Mean nearest-neighbour distance and formation energy of crystals that contain tin

Here we compare mean nearest-neighbour distance and formation energy for 15 crystals that contain tin. The values come from calculations with PET-OMat-S, run in UPET. The formula fixes the mean atomic mass. It is not an output of the calculations.

| crystal | structure | mean atomic mass (u) | mean nearest-neighbour distance (Å) | formation energy (eV/atom) |
|---|---|---|---|---|
| Zr6Sn2B | P-62m | 88.4 | 2.7943 | -0.4738 |
| TiSnP2N6 | Imm2 | 31.3 | 1.7206 | -0.4450 |
| Sn4Se3S | Pm-3m | 93.0 | 3.0033 | -0.4266 |
| Ni3Sn2S2 | R-3m | 68.2 | 2.3426 | -0.3967 |
| MnPtSn | half-Heusler | 122.9 | 2.6895 | -0.3559 |
| LuMn6Ge2Sn4 | P6/mmm | 86.5 | 2.6424 | -0.2416 |
| Mg2Cu2SnSb | Pmn2_1 | 69.4 | 2.6865 | -0.2214 |
| CaZrSi2Sn2 | Imm2 | 70.8 | 2.7423 | -0.1551 |
| Cu2SnTe3 | Imm2 | 104.8 | 2.6313 | -0.1474 |
| Si11Sn | R3 | 35.6 | 2.3816 | 0.0514 |
| Si3Ge5Sn2 | Cm | 68.5 | 2.4730 | 0.0619 |
| GeSn | R3m | 95.7 | 2.6492 | 0.0857 |
| Si7Ge4Sn3 | Cm | 60.2 | 2.4480 | 0.0884 |
| Si4GeSn3 | P2 | 67.6 | 2.5052 | 0.1434 |
| Si3Sn4Pb | Cm | 95.8 | 2.6687 | 0.2102 |

At the top of the range is Sn4Se3S, with the largest mean nearest-neighbour distance: 3.0033 Å. At the bottom is TiSnP2N6, with 1.7206 Å. There is a tendency here. Crystals with a larger mean nearest-neighbour distance mostly show a higher mean atomic mass too. One exception is CaZrSi2Sn2 compared with Cu2SnTe3. The mean nearest-neighbour distance of CaZrSi2Sn2 is larger (2.7423 Å against 2.6313 Å). Its mean atomic mass, 70.8 u, is still lower than the 104.8 u of Cu2SnTe3. Zr6Sn2B and Si3Sn4Pb also break the pattern. Zr6Sn2B has the larger mean nearest-neighbour distance, 2.7943 Å against 2.6687 Å. Yet its mean atomic mass is lower: 88.4 u against 95.8 u. Compare MnPtSn with Mg2Cu2SnSb. Their mean nearest-neighbour distance values, 2.6895 Å and 2.6865 Å, nearly match. Their mean atomic mass values, 122.9 u and 69.4 u, clearly do not.